# Computed band gap and volume per atom for crystals that contain potassium

The table that follows gathers 8 crystals that contain potassium together with their band gap and volume per atom. The values are not measured but calculated, with PBE as implemented in GPAW. Note that only the mean atomic mass is not calculated here: it is determined by the formula.

\begin{tabular}{lrrrr}
\hline
crystal & structure & mean atomic mass (u) & band gap (eV) & volume per atom (Å³) \\
\hline
K4AsI & I4/mmm & 60 & 0.00 & 45.163 \\
KNaGeAs2 & C2 & 57 & 0.72 & 29.180 \\
K2WBrCl5 & I4mm & 58 & 0.00 & 28.302 \\
KYPt2Bi2 & Pmm2 & 156 & 0.00 & 26.107 \\
KZn4BiO3 & P-6m2 & 62 & 0.00 & 19.285 \\
RbKAl2Ge2O8 & P3 & 32 & 3.64 & 16.449 \\
K2NaScF6 & Fm-3m & 26 & 6.78 & 15.891 \\
K2TaNbO6 & R3m & 45 & 2.31 & 13.198 \\
\hline
\end{tabular}

I find that band gap and volume per atom tend to move in opposite directions: where the band gap is larger, the volume per atom is usually smaller. Consider KNaGeAs2 and KZn4BiO3. The band gap is 0.72 eV for KNaGeAs2 and 0.00 eV for KZn4BiO3, so KNaGeAs2 has the larger band gap. Its volume per atom, however, is larger: 29.180 Å³, as against 19.285 Å³. Of the crystals in the table, K4AsI has the largest volume per atom, 45.163 Å³, and K2TaNbO6 the smallest, 13.198 Å³. Among the crystals that contain oxygen, of which there are 3, the volume per atom averages 16.311 Å³, while among the rest it averages 28.929 Å³.